## Calculated maximum shift of a host atom, outward shift of the neighbours and defect formation energy of point defects in crystals that contain boron

The table below lists the maximum shift of a host atom, outward shift of the neighbours and defect formation energy of 10 point defects in crystals that contain boron. All values were calculated with PET-MAD-S 1.6 in UPET.

```json
[
  {"crystal": "RuB2", "crystal structure": "Pmmn", "defect": "B-on-Ru antisite, cell of 24 atoms", "max. shift of a host atom (Å)": 0.1, "mean outward shift of neighbours (Å)": -0.044, "defect formation energy (eV)": 5.308},
  {"crystal": "Ga3BSbP3", "crystal structure": "P3m1", "defect": "P-on-Ga antisite (site 2 of 3), cell of 32 atoms", "max. shift of a host atom (Å)": 0.1, "mean outward shift of neighbours (Å)": -0.043, "defect formation energy (eV)": 2.661},
  {"crystal": "ThTiB4", "crystal structure": "Cmmm", "defect": "Th vacancy, cell of 23 atoms", "max. shift of a host atom (Å)": 0.1, "mean outward shift of neighbours (Å)": -0.015, "defect formation energy (eV)": 5.397},
  {"crystal": "NbWB4", "crystal structure": "P-6m2", "defect": "Nb vacancy, cell of 47 atoms", "max. shift of a host atom (Å)": 0.1, "mean outward shift of neighbours (Å)": -0.014, "defect formation energy (eV)": 4.494},
  {"crystal": "ScTaB4", "crystal structure": "Pmmm", "defect": "Ta vacancy, cell of 23 atoms", "max. shift of a host atom (Å)": 0.0, "mean outward shift of neighbours (Å)": -0.003, "defect formation energy (eV)": 3.389},
  {"crystal": "TaWB2", "crystal structure": "R-3m", "defect": "B vacancy, cell of 27 atoms", "max. shift of a host atom (Å)": 0.1, "mean outward shift of neighbours (Å)": 0.037, "defect formation energy (eV)": 0.527},
  {"crystal": "PtRh5B6", "crystal structure": "R32", "defect": "Rh vacancy (site 1 of 2), cell of 23 atoms", "max. shift of a host atom (Å)": 0.1, "mean outward shift of neighbours (Å)": 0.095, "defect formation energy (eV)": 2.503},
  {"crystal": "MoB4", "crystal structure": "Immm", "defect": "B vacancy, cell of 24 atoms", "max. shift of a host atom (Å)": 0.1, "mean outward shift of neighbours (Å)": 0.124, "defect formation energy (eV)": 2.262},
  {"crystal": "BAs", "crystal structure": "zinc blende", "defect": "As-on-B antisite, cell of 54 atoms", "max. shift of a host atom (Å)": 0.3, "mean outward shift of neighbours (Å)": 0.266, "defect formation energy (eV)": 2.254},
  {"crystal": "LaRh3B2", "crystal structure": "P6/mmm", "defect": "Rh-on-B antisite, cell of 36 atoms", "max. shift of a host atom (Å)": 0.4, "mean outward shift of neighbours (Å)": 0.307, "defect formation energy (eV)": 2.128}
]
```

Among these crystals, the defect formation energy is highest for the Th vacancy in ThTiB4 and lowest for the B vacancy in TaWB2, with values of 5.397 eV and 0.527 eV respectively. The table suggests an inverse connection between outward shift of the neighbours and defect formation energy. Crystals with a larger outward shift of the neighbours usually show a lower defect formation energy. The trend does not hold for the Nb vacancy in NbWB4 and the P-on-Ga antisite in Ga3BSbP3. Although the outward shift of the neighbours of the Nb vacancy in NbWB4 is larger (-0.014 Å compared with -0.043 Å), its defect formation energy of 4.494 eV is higher than the 2.661 eV of the P-on-Ga antisite in Ga3BSbP3.

Each defect is neutral, and its energy is taken relative to the pure elements, with which atoms are exchanged.